Crystals that contain tin: calculated formation energy, volume per atom and density

For 15 crystals that contain tin I calculated the formation energy, volume per atom and density with PET-MAD-S 1.6, running the calculations in UPET. The results are in the table that follows. The column for mean atomic mass needs no calculation. It follows from the formula of each crystal.

| crystal | formation energy (eV/atom) | volume per atom (Å³) | mean atomic mass (u) | density (g/cm³) |
|---|---|---|---|---|
| SiGe2Sn (P-4m2) | 0.06 | 24.87 | 73.01 | 4.875 |
| SiGe3Sn4 (Cm) | 0.18 | 30.09 | 90.10 | 4.973 |
| SnSeS (Imma) | -0.46 | 25.27 | 76.58 | 5.033 |
| CdCu2SnSe2S2 (P1) | -0.49 | 22.82 | 72.53 | 5.278 |
| CdSnSb2 (I-42d) | -0.09 | 34.89 | 118.66 | 5.648 |
| Sn2PbS3 (P-3m1) | -0.52 | 25.46 | 90.13 | 5.879 |
| Ge5Sn (P2_1) | 0.21 | 22.52 | 80.31 | 5.921 |
| Ge4Sn7C3 (R3m) | 0.55 | 22.87 | 82.68 | 6.005 |
| GaGeSn2 (Cm) | 0.19 | 22.96 | 94.94 | 6.867 |
| In5Ag2Sn (P4mm) | 0.02 | 23.24 | 113.57 | 8.114 |
| MgCdAuSn (F-43m) | -0.04 | 21.25 | 113.10 | 8.840 |
| Cu3AuPd2Sn6 (R3) | -0.18 | 19.93 | 109.39 | 9.113 |
| InAg5AuSn (I2_12_12_1) | -0.02 | 18.73 | 121.23 | 10.750 |
| HfSn (P2_13) | -0.30 | 22.30 | 148.60 | 11.066 |
| Au5Sn (R32) | 0.00 | 18.62 | 183.93 | 16.403 |

A larger volume per atom usually goes with a lower density here. Compare CdSnSb2 with SiGe2Sn. Although CdSnSb2 has the larger volume per atom, 34.89 Å³ against 24.87 Å³, its density of 5.648 g/cm³ is higher than that of SiGe2Sn, 4.875 g/cm³. CdSnSb2 is the denser of the two although it has the larger volume per atom. The reason is that its atoms are heavier on average, 118.66 u against 73.01 u for SiGe2Sn.